### On the band gaps of crystals that contain selenium

Calculations with M06-SX in VASP provide the band gaps of 20 crystals that contain selenium, which are set out in the table below. The geometries were not relaxed anew here, but taken from an earlier relaxation with r2SCAN. Whereas the other quantities were calculated, the mean atomic mass is obtained directly from the formula of each crystal. Calculations like these leave open whether all of the crystals can be produced, and a number of them have so far existed only on paper.

```
crystal	structure	mean atomic mass (u)	band gap (eV)
Au2Pd10SeS	I4/mmm	112.08	0.000
GaSe	P6_3/mmc	74.35	0.000
In3AgSe2N2	P-4m2	79.79	0.000
GaSe	zinc blende	74.35	0.000
In3AgSbAsSe2	Pm	100.87	0.245
Zn3HgTe2Se2	P3m1	101.23	0.539
In3AgAs2Se2	P-4m2	95.01	0.655
GaCuHg2Se3S	Cc	100.43	0.706
GaCuHg2Se3S	P1	100.43	0.812
Zn3CdTe2Se2	P3m1	90.21	0.934
In3AgP2Se2	P-4m2	84.03	1.048
In4SeC2S	I-4	74.29	1.407
MgZn3Te2Se2	P3m1	79.20	1.532
Al3CuP2Se2	P-4m2	45.55	2.126
Ag3SeNO3	R3c	58.07	2.173
Ga4SeC2S	I-4	51.74	2.347
Al4SeC2S	I-4	30.37	2.440
Al2Au2SeS3	C2	77.88	2.901
Al2Ag2SeS3	C2	55.61	3.123
Na2Al2SeS3	C2	34.39	4.652
```

Broadly speaking, the mean atomic mass falls as the band gap rises in this set, so that crystals with a larger band gap mostly show a lower mean atomic mass. The comparison between GaCuHg2Se3S (P1) and GaSe (P6_3/mmc) does not fit this picture. The band gap of GaCuHg2Se3S (P1) is 0.812 eV, larger than the 0.000 eV of GaSe (P6_3/mmc), but the mean atomic mass of GaCuHg2Se3S (P1) is higher, at 100.43 u compared with 74.35 u. The series Al4SeC2S 2.440 eV, Ga4SeC2S 2.347 eV, In4SeC2S 1.407 eV replaces one element by its heavier counterparts in the same group, and with each replacement the band gap decreases. Averaging the band gap separately gives 3.048 eV for the 5 crystals that contain aluminium and 0.827 eV for the rest of the table.